The band gaps of 10 crystals of space group P3m1 that contain phosphorus are tabulated below. I obtained them from calculations with PBE, carried out in CP2K. The geometries come from an earlier relaxation with LDA. The mean atomic mass in the table is not a calculated result. It follows directly from the chemical formula.

| crystal | mean atomic mass (u) | band gap (eV) |
|---|---|---|
| Ga3SbP2 | 65.5 | 0.00 |
| TaCrWP3 | 85.0 | 0.00 |
| TaNbWP3 | 91.8 | 0.00 |
| TaWMoP3 | 92.3 | 0.00 |
| In6As5P | 91.2 | 0.00 |
| Ga6As5P | 68.7 | 0.79 |
| Ga3AsP2 | 57.7 | 1.34 |
| Al6As5P | 47.3 | 1.38 |
| AlGa2P3 | 43.2 | 1.48 |
| GaAlP2 | 39.7 | 1.54 |

The series Al6As5P 1.38 eV, Ga6As5P 0.79 eV, In6As5P 0.00 eV changes one element down a group of the periodic table, and each step lowers the band gap. I see a tendency for the band gap to run against the mean atomic mass: where the mean atomic mass is higher, the band gap is mostly smaller. One exception is Ga6As5P: its mean atomic mass is higher than that of Ga3SbP2 (68.7 u against 65.5 u), yet its band gap is larger (0.79 eV against 0.00 eV). Crystals that contain aluminium (3 of them) average 1.47 eV in band gap, while the remaining ones average 0.30 eV.

These calculations do not show whether all of these crystals can be made. Some of them exist only on paper.